### Crystals of space group P-31m: computed basal-plane phonon-limited resistivity at 300 K, formation energy and lattice parameter a

Using the unnamed code at the PBEsol level, we obtain the basal-plane phonon-limited resistivity at 300 K, formation energy and lattice parameter a of 9 crystals of space group P-31m, listed in the table.

| crystal | basal-plane phonon-limited resistivity at 300 K (μΩ cm) | formation energy (eV/atom) | a (Å) |
|---|---|---|---|
| V6CN2 | 33.51 | -0.94 | 4.8871 |
| Ta2C | 33.41 | -0.62 | 5.3726 |
| Nb2N | 28.69 | -1.07 | 5.2627 |
| Mo2N | 45.82 | -0.42 | 5.1043 |
| Ta2N | 35.47 | -1.05 | 5.2610 |
| Ti6O | 95.91 | -0.86 | 5.0524 |
| Nb6CN2 | 26.09 | -0.91 | 5.3029 |
| Ta6CN2 | 31.06 | -0.92 | 5.2966 |
| Ti2N | 93.72 | -1.41 | 5.1195 |

- The basal-plane phonon-limited resistivity at 300 K spans from 26.09 μΩ cm for Nb6CN2 to 95.91 μΩ cm for Ti6O.
- Crystals with a higher basal-plane phonon-limited resistivity at 300 K mostly have a smaller lattice parameter a.
- A comparison of Ti2N and V6CN2 runs against this tendency. Ti2N has the higher basal-plane phonon-limited resistivity at 300 K of the two (93.72 μΩ cm against 33.51 μΩ cm), while its lattice parameter a (5.1195 Å) is larger than that of V6CN2 (4.8871 Å).
- Another exception concerns Ta2C and Nb2N. The basal-plane phonon-limited resistivity at 300 K of Ta2C reaches 33.41 μΩ cm, while that of Nb2N is 28.69 μΩ cm, but the lattice parameter a of Ta2C is larger at 5.3726 Å compared with 5.2627 Å for Nb2N.